## Calculated effective hole mass and band gap of crystals that contain lanthanum

The table reports effective hole mass and band gap for 10 crystals that contain lanthanum. These values were not measured but calculated, with mBJ in VASP. The crystal structures had previously been relaxed with PBEsol. The mean atomic mass listed in the table is obtained from the formula alone, not from the calculations.

| crystal | structure | hole mass (mₑ) | mean atomic mass (u) | band gap (eV) |
|---|---|---|---|---|
| LaY5Ta2O14 | C2/m | 2.250 | 53.2 | 4.6 |
| LaScO3 | P-3m1 | 3.284 | 46.4 | 4.0 |
| LaLuO3 | P-3m1 | 9.257 | 72.4 | 5.1 |
| LaYO3 | P-3m1 | 9.033 | 55.2 | 5.0 |
| LaY3Al4O12 | Im-3m | 0.890 | 35.3 | 4.2 |
| LaSF | P4/nmm | 1.359 | 63.3 | 2.4 |
| La2LuAlO6 | C2/m | 1.711 | 57.6 | 4.0 |
| LaLuO3 | R-3c | 1.354 | 72.4 | 3.7 |
| KLaHf2O6 | Amm2 | 1.711 | 63.1 | 3.8 |
| LaScNb2O8 | I-4 | 2.019 | 41.5 | 4.2 |

The largest effective hole mass in the table is found for LaLuO3 (P-3m1) (9.257 mₑ), and the smallest effective hole mass for LaY3Al4O12 (0.890 mₑ). In most cases, the band gap is larger where the effective hole mass is larger. One deviation is seen for KLaHf2O6 compared with LaY3Al4O12: the effective hole mass is larger for KLaHf2O6 (1.711 mₑ) than for LaY3Al4O12 (0.890 mₑ), whereas the band gap of KLaHf2O6 (3.8 eV) is smaller than that of LaY3Al4O12 (4.2 eV). The band gap of LaSF is 2.4 eV, that of LaLuO3 (R-3c) is 3.7 eV, although their effective hole masses are close, at 1.359 mₑ and 1.354 mₑ.